Zinc-doped crystals: substitution energy, distance to the site's neighbours and change in volume per atom

All 9 zinc-doped crystals in the table were run through SevenNet with SevenNet-0 to obtain their substitution energy, distance to the site's neighbours and change in volume per atom.

| crystal | crystal structure | defect | substitution energy (eV) | mean distance to neighbours (Å) | change in volume (%) |
|---|---|---|---|---|---|
| Pt2Si3 | P6_3/mmc | Zn-doped, cell of 30 atoms | 1.685 | 2.67 | 1.43 |
| Hf8Al3Ge | P422 | Zn-doped, cell of 24 atoms | 0.510 | 2.80 | −0.73 |
| PtSi | Pnma | Zn-doped, cell of 32 atoms | 1.482 | 2.73 | 0.44 |
| Al2O3 | R3m | Zn-doped, cell of 35 atoms | 4.616 | 2.17 | 1.81 |
| InAgAu3 | P3m1 | Zn-doped, cell of 30 atoms | 0.262 | 3.04 | −0.97 |
| Al2SiO5 | Pnnm | Zn-doped, cell of 32 atoms | 5.314 | 2.10 | 2.36 |
| AlPd | P2_13 | Zn-doped, cell of 32 atoms | 0.683 | 2.67 | 0.12 |
| GaInSb2 | P-4m2 | Zn-doped, cell of 32 atoms | 0.004 | 2.69 | −0.58 |
| ErYCu2 | Heusler | Zn-doped, cell of 32 atoms | −0.103 | 3.02 | 0.63 |

- The highest substitution energy in the table belongs to Zn-doped Al2SiO5 (5.314 eV), the lowest substitution energy to Zn-doped ErYCu2 (−0.103 eV).
- Sorting by substitution energy roughly reverses the order by distance to the site's neighbours, with a higher substitution energy usually meaning a smaller distance to the site's neighbours.
- Compared with Zn-doped GaInSb2, Zn-doped Hf8Al3Ge has a higher substitution energy, 0.510 eV against 0.004 eV, and nevertheless a larger distance to the site's neighbours, 2.80 Å against 2.69 Å.
- Mean substitution energy: 2.781 eV for the 4 crystals that contain aluminium, 0.666 eV for all others.

All defects are taken as neutral. Energies refer to atoms exchanged with the pure elements.